Listed here are 19 crystals that contain antimony with their mean nearest-neighbour distance and formation energy, calculated with PBE in VASP. The mean atomic mass needs no calculation. It follows from the formula.

\begin{tabular}{lrrrr}
\hline
crystal & structure & mean nearest-neighbour distance (Å) & formation energy (eV/atom) & mean atomic mass (u) \\
\hline
Ba2NbSbO6 & P4/mmm & 2.2491 & -2.417 & 58.5 \\
BSbO4 & P3\_121 & 1.5542 & -1.601 & 32.8 \\
KNa2Au3Sb2 & R3m & 2.9638 & -0.376 & 114.9 \\
Al2In3Sb2As3 & R3m & 2.6354 & -0.208 & 86.7 \\
In6SbAs4P & Cm & 2.6561 & -0.207 & 95.1 \\
Ga3InSb2As2 & R3m & 2.6007 & -0.206 & 89.7 \\
Ag3Bi2SbS6 & P-3m1 & 2.7974 & -0.199 & 88.0 \\
InPtRuSb & Cm & 2.7111 & -0.187 & 133.2 \\
Mn4SbAs3 & P-6m2 & 2.5564 & -0.171 & 70.8 \\
Sb2Te2Se & Cm & 2.9595 & -0.167 & 115.5 \\
In3SbAsP & Pm & 2.6636 & -0.161 & 95.4 \\
In4Sb2AsP & P1 & 2.6831 & -0.146 & 101.1 \\
In4Sb2AsP & P-42m & 2.6987 & -0.143 & 101.1 \\
Ga2In3Sb4P & R3m & 2.6724 & -0.134 & 100.2 \\
AgSbTeSe & P3m1 & 2.9529 & -0.111 & 109.1 \\
RuSb4 & P2\_1/c & 2.6786 & 0.005 & 117.6 \\
In4Sb3N & P-43m & 2.5033 & 0.122 & 104.8 \\
GaBSb2 & R3m & 2.4031 & 0.285 & 81.0 \\
B6Sb2PN3 & P31m & 1.7658 & 0.506 & 31.8 \\
\hline
\end{tabular}

KNa2Au3Sb2 has the largest mean nearest-neighbour distance, at 2.9638 Å, and BSbO4 the smallest, at 1.5542 Å. The mean atomic mass and the mean nearest-neighbour distance tend to rise together. The tendency does not hold for In4Sb3N and Ag3Bi2SbS6. Although the mean atomic mass of In4Sb3N is higher (104.8 u against 88.0 u), its mean nearest-neighbour distance is smaller (2.5033 Å against 2.7974 Å).